**Mean nearest-neighbour distance and maximum atomic spin moment across crystals that contain platinum**

Each row is one of 17 crystals that contain platinum. The columns give mean nearest-neighbour distance and maximum atomic spin moment. Every value was calculated with PBE, using CP2K.

| crystal | mean nearest-neighbour distance (Å) | max. spin moment of an atom (μB) |
|---|---|---|
| MnPt (P4/mmm) | 2.7247 | 4.07 |
| MnPtSb (half-Heusler) | 2.7181 | 4.46 |
| Fe2PdPt (P4/mmm) | 2.6941 | 3.13 |
| Fe2PdPt (C2/m) | 2.6893 | 3.03 |
| FePt (CsCl type) | 2.6536 | 3.26 |
| Co2PdPt (C2/m) | 2.6478 | 1.98 |
| MnGaNiPt (F-43m) | 2.6216 | 3.97 |
| CoPt (CsCl type) | 2.6159 | 2.10 |
| NiPt (P4/mmm) | 2.6037 | 0.76 |
| HfCo2Pt2 (I4/mmm) | 2.5819 | 1.82 |
| MnFe2Pt (I4/mmm) | 2.5804 | 3.59 |
| Co2PtGe (Heusler) | 2.5756 | 1.38 |
| NiPt (P-3m1) | 2.5563 | 0.83 |
| CoNi2Pt (C2/m) | 2.5399 | 1.84 |
| CoPtSiGe (Pmm2) | 2.3960 | 0.57 |
| FePtB (Fmmm) | 2.3035 | 2.67 |
| PtIrO4 (Cmmm) | 1.9859 | 0.22 |

The trend is positive. A larger mean nearest-neighbour distance usually comes with a larger maximum atomic spin moment. The trend fails for NiPt (P4/mmm) and FePtB. By mean nearest-neighbour distance, NiPt (P4/mmm) is ahead: 2.6037 Å against 2.3035 Å. By maximum atomic spin moment, the result is smaller for NiPt (P4/mmm): 0.76 μB against 2.67 μB. The tendency also breaks for Co2PdPt and MnFe2Pt. Co2PdPt leads in mean nearest-neighbour distance with 2.6478 Å to 2.5804 Å. Its maximum atomic spin moment of 1.98 μB is nonetheless smaller than the 3.59 μB found for MnFe2Pt.